**Platinum-doped crystals compared by substitution energy and maximum gap near the Fermi level**

We ran PBEsol calculations in VASP 6.6.1 for 12 platinum-doped crystals, and the table gives their substitution energy and maximum gap near the Fermi level.

| crystal | crystal structure | defect | substitution energy (eV) | max. gap near the Fermi level (eV) |
|---|---|---|---|---|
| Al2O3 | R-3c | Pt-doped, cell of 40 atoms | 9.1 | 2.43 |
| ZrO2 | P4_2/nmc | Pt-doped, cell of 48 atoms | 10.1 | 2.28 |
| LiNbO3 | R3c | Pt-doped, cell of 40 atoms | 9.1 | 1.70 |
| NaHF2 | R-3m | Pt-doped, cell of 32 atoms | 7.4 | 1.09 |
| LiZn3SbO6 | R-3c | Pt-doped, cell of 44 atoms | 6.3 | 1.01 |
| CuH | wurtzite | Pt-doped, cell of 36 atoms | 0.0 | 0.67 |
| Y2CoAgSb2 | R3m | Pt-doped, cell of 24 atoms | -1.4 | 0.48 |
| Rh2O3 | R-3c | Pt-doped, cell of 40 atoms | 1.9 | 0.48 |
| Na2Cd3S4 | P-43m | Pt-doped, cell of 36 atoms | 3.6 | 0.44 |
| CdSiP2 | I-42d | Pt-doped, cell of 40 atoms | 0.2 | 0.44 |
| Ge3N4 | P6_3/m | Pt-doped, cell of 28 atoms | 4.8 | 0.43 |
| TlBiSeS | R3m | Pt-doped, cell of 28 atoms | 1.8 | 0.21 |

In most pairs, the crystal with the larger maximum gap near the Fermi level also has the higher substitution energy. Compare Pt-doped CuH with Pt-doped Ge3N4. With 0.67 eV, Pt-doped CuH has a larger maximum gap near the Fermi level than Pt-doped Ge3N4 (0.43 eV), and still its substitution energy of 0.0 eV is lower than that of Pt-doped Ge3N4, which is 4.8 eV. Another case that does not fit is Pt-doped Y2CoAgSb2 compared with Pt-doped TlBiSeS. With 0.48 eV, Pt-doped Y2CoAgSb2 has a larger maximum gap near the Fermi level than Pt-doped TlBiSeS with 0.21 eV, and still the substitution energy of Pt-doped Y2CoAgSb2 (-1.4 eV) is lower than that of Pt-doped TlBiSeS (1.8 eV). The 5 crystals that contain oxygen have a mean substitution energy of 7.3 eV. The others average 2.3 eV. We treat the defects as neutral, with energies for atoms exchanged with the pure elements.